Listed below are 17 crystals of two elements with their density, formation energy and mean nearest-neighbour distance, as calculated with SevenNet-0+D3(BJ) in SevenNet. The mean atomic mass was not a calculated result. It followed directly from the chemical formula.

| crystal | structure | mean atomic mass (u) | density (g/cm³) | formation energy (eV/atom) | mean nearest-neighbour distance (Å) |
|---|---|---|---|---|---|
| LiBr | zinc blende | 43 | 2.96 | −1.7435 | 2.509 |
| CaF2 | Pnma | 26 | 3.46 | −3.9457 | 2.322 |
| RbF | rock salt | 52 | 3.83 | −2.7458 | 2.830 |
| GaS | P-6m2 | 51 | 3.95 | −0.7261 | 2.338 |
| P2Se3 | P2_1/c | 60 | 4.11 | −0.0131 | 2.312 |
| GeO2 | P3_221 | 35 | 4.26 | −1.7042 | 1.762 |
| Nb2O5 | Pmmn | 38 | 4.35 | −2.5349 | 1.880 |
| Nb2O5 | Cmmm | 38 | 4.42 | −2.5180 | 1.955 |
| TiO2 | fluorite | 27 | 4.81 | −2.9472 | 2.076 |
| GaSe | P-6m2 | 74 | 4.98 | −0.5795 | 2.459 |
| InSe | P6_3/mmc | 97 | 5.40 | −0.5026 | 2.664 |
| GaTe | P-6m2 | 99 | 5.46 | −0.3209 | 2.548 |
| ZrO2 | P4_2/nmc | 41 | 5.95 | −3.4064 | 2.095 |
| SnSe2 | CdI2 type | 92 | 6.15 | −0.4209 | 2.737 |
| Sb2Se3 | C2/m | 96 | 6.22 | −0.2792 | 2.682 |
| HgI | I4/mmm | 164 | 7.74 | −0.4741 | 2.723 |
| HfO2 | fluorite | 70 | 10.86 | −3.5954 | 2.186 |

The mean nearest-neighbour distance ranged from 1.762 Å for GeO2 to 2.830 Å for RbF. A larger mean nearest-neighbour distance mostly went together with a higher mean atomic mass. Not every crystal followed this tendency. RbF, with a mean nearest-neighbour distance of 2.830 Å, had a larger mean nearest-neighbour distance than GaTe (2.548 Å), yet its mean atomic mass of 52 u was lower than the 99 u of GaTe. Down the group, the mean nearest-neighbour distance rose at every step: GaS 2.338 Å, GaSe 2.459 Å, GaTe 2.548 Å. For Sb2Se3 the mean nearest-neighbour distance came to 2.682 Å and for HgI to 2.723 Å, almost the same, yet the mean atomic mass was 96 u for Sb2Se3 and 164 u for HgI.